Listed: substitution energy and change in volume per atom of 13 nitrogen-doped crystals that contain oxygen, computed with SevenNet-0+D3(BJ) in SevenNet 0.13.0.

| crystal | crystal structure | defect | substitution energy (eV) | change in volume (%) |
|---|---|---|---|---|
| HfO2 | P4_2/mnm | N-doped, cell of 24 atoms | 5.314 | 0.883 |
| SrTiO3 | cubic perovskite | N-doped, cell of 40 atoms | 4.759 | 0.645 |
| La5YO9 | Cm | N-doped, cell of 30 atoms | 5.022 | 0.643 |
| Sr2HfTiO6 | I4/m | N-doped, cell of 30 atoms | 4.865 | 0.632 |
| TiO2 | P4_2/mnm | N-doped, −1.2% biaxial strain in the (001) plane, cell of 24 atoms | 4.416 | 0.530 |
| MgZnO2 | Cm | N-doped, cell of 32 atoms | 5.033 | 0.472 |
| Y2O3 | P-3m1 | N-doped, +1% biaxial strain in the (0001) plane, cell of 30 atoms | 4.625 | 0.459 |
| Cu2PHO5 | Pnnm | N-doped, cell of 36 atoms | 3.716 | 0.403 |
| LiNbO2 | P6_3/mmc | N-doped, cell of 32 atoms | 2.853 | 0.313 |
| ZnCdSiO4 | I2_12_12_1 | N-doped, cell of 28 atoms | 4.641 | 0.079 |
| Gd2O3 | Ia-3 | N-doped, cell of 40 atoms | 4.806 | 0.065 |
| InCuO2 | R-3m | N-doped, cell of 28 atoms | 3.575 | −0.116 |
| HgO | Pnma | N-doped, cell of 32 atoms | 3.274 | −1.766 |

The change in volume per atom ranges from −1.766 % for N-doped HgO to 0.883 % for N-doped HfO2. A tendency is seen: as the change in volume per atom rises, the substitution energy mostly rises with it. Against this trend, the substitution energy of N-doped SrTiO3 (4.759 eV) is lower than that of N-doped MgZnO2 (5.033 eV), even though the change in volume per atom of N-doped SrTiO3 (0.645 %) is larger than that of N-doped MgZnO2 (0.472 %). One more exception concerns N-doped TiO2 and N-doped Gd2O3. The change in volume per atom is larger for N-doped TiO2 (0.530 %) than for N-doped Gd2O3 (0.065 %), while the substitution energy of N-doped TiO2 (4.416 eV) is lower than that of N-doped Gd2O3 (4.806 eV). The defects are neutral. Their energies are for atoms exchanged with the pure elements.